# Formation energy, density of states near the Fermi level and volume per atom for a set of crystals of two elements

This table gives calculated values of the formation energy, density of states near the Fermi level and volume per atom for 9 crystals of two elements. The calculations used revPBE as implemented in the unnamed code. The mean atomic mass in the table is not a result of the calculations but follows directly from the chemical formula.

```
crystal,structure,formation energy (eV/atom),mean atomic mass (u),DOS within 0.2 eV of the Fermi level (states/eV per atom),volume per atom (Å³)
TaAu7,Im-3m,0.223,195.0,1.50,18.3
NbAu7,Im-3m,0.183,184.0,1.49,18.4
TiSi2,fluorite,0.164,34.7,1.04,17.8
FeAu7,Im-3m,0.118,179.3,0.82,17.8
InTe,rock salt,-0.297,121.2,0.53,32.0
InSn,NiAs type,0.115,116.8,0.51,31.0
ZnPb3,P6_3/mmc,0.111,171.7,0.50,29.4
Au7Mo,Im-3m,0.256,184.3,0.42,18.5
CoSi2,fluorite,-0.431,38.4,0.36,13.0
```

There is a tendency for a higher mean atomic mass to go with a higher formation energy. One counterexample is InTe, whose mean atomic mass of 121.2 u is higher than that of TiSi2 (34.7 u), although its formation energy, -0.297 eV/atom, is lower than the 0.164 eV/atom of TiSi2. The highest formation energy in the table belongs to Au7Mo (0.256 eV/atom), the lowest to CoSi2 (-0.431 eV/atom).